### Computed values for point defects in crystals that contain nickel: maximum shift of a host atom and outward shift of the neighbours

With CHGNet 0.3.0 in the chgnet package, the maximum shift of a host atom and outward shift of the neighbours were calculated for 6 point defects in crystals that contain nickel. The results are listed in the table.

```
crystal	crystal structure	defect	max. shift of a host atom (Å)	mean outward shift of neighbours (Å)
MnNiF4	Cmmm	F vacancy (next to 1 Mn and 2 Ni), cell of 23 atoms	0.3	0.16
Ti2MnNiO6	R3	Mn vacancy, cell of 39 atoms	0.1	0.09
NiWO4	P2/c	W-on-Ni antisite, cell of 24 atoms	0.1	0.00
Mn3Ni2Si	Fd-3m	Si-on-Ni antisite, cell of 24 atoms	0.1	0.01
KNiF3	cubic perovskite	K vacancy, cell of 39 atoms	0.1	0.07
NiCu	R-3m	Ni-on-Cu antisite, cell of 32 atoms	0.0	-0.01
```

Crystals with a larger maximum shift of a host atom mostly have a larger outward shift of the neighbours as well. This is a tendency, not a strict rule. At the top of the range in outward shift of the neighbours stands the F vacancy in MnNiF4, with 0.16 Å. At the bottom stands the Ni-on-Cu antisite in NiCu, with −0.01 Å. The crystals that contain manganese number 3. A mean outward shift of the neighbours of 0.09 Å is found for them, against 0.02 Å for the rest.